The table lists the volume per atom and formation energy of 19 crystals that contain tungsten, calculated with PBE in VASP 6.6.1. Mean atomic masses are taken from the formulas, not from the calculations.

```
crystal    structure  volume per atom (Å³)  mean atomic mass (u)  formation energy (eV/atom)
TaWSiC           R3m                  13.7                101.22                      −0.137
Ta4WMoC6        P3m1                  11.0                 89.64                      −0.374
Hf2WCN2         P3m1                  11.5                 96.81                      −0.846
W2MoSi5Ge         Cm                  13.9                 75.19                      −0.307
TaW3            Ama2                  16.9                183.12                       0.042
Co3Ru3WMo      P-6m2                  13.0                 94.97                      −0.022
CuWS4            P-1                  19.4                 62.60                      −0.258
NiW2BP2         C2/m                  13.2                 83.19                      −0.232
HfNbWC3         P3m1                  11.3                 81.88                      −0.514
NiWSi4          C2/m                  14.4                 59.15                      −0.177
TiAl2Co2W         Pm                  13.4                 67.26                      −0.289
NbAgWO6           R3                  13.4                 53.40                      −1.998
NiWSi           Amm2                  12.5                 90.21                      −0.251
HfCrW           Imma                  16.6                138.11                      −0.119
WGeO4         P4/mmm                  10.0                 53.41                      −1.412
Nb2WMo2         C2/m                  16.7                112.31                      −0.059
WSi2PbO8        Pmmm                  10.9                 47.93                      −1.637
CoNi2WO6          R3                  10.5                 45.62                      −1.232
ReWMoSe9        P3m1                  30.9                 98.06                       0.201
```

The largest volume per atom belongs to ReWMoSe9 with 30.9 Å³, the smallest volume per atom to WGeO4 with 10.0 Å³. A higher formation energy tends to come with a larger volume per atom. Co3Ru3WMo and CuWS4 go against this. Co3Ru3WMo has the higher formation energy (−0.022 eV/atom against −0.258 eV/atom), yet its volume per atom, 13.0 Å³, is smaller than that of CuWS4, 19.4 Å³. Ta4WMoC6 and NbAgWO6 also run against the trend. The formation energy of Ta4WMoC6 is higher (−0.374 eV/atom against −1.998 eV/atom), but the volume per atom of Ta4WMoC6, 11.0 Å³, is smaller than the 13.4 Å³ found for NbAgWO6.

Calculations of this kind do not show whether all of these crystals can be made. Some exist only on paper.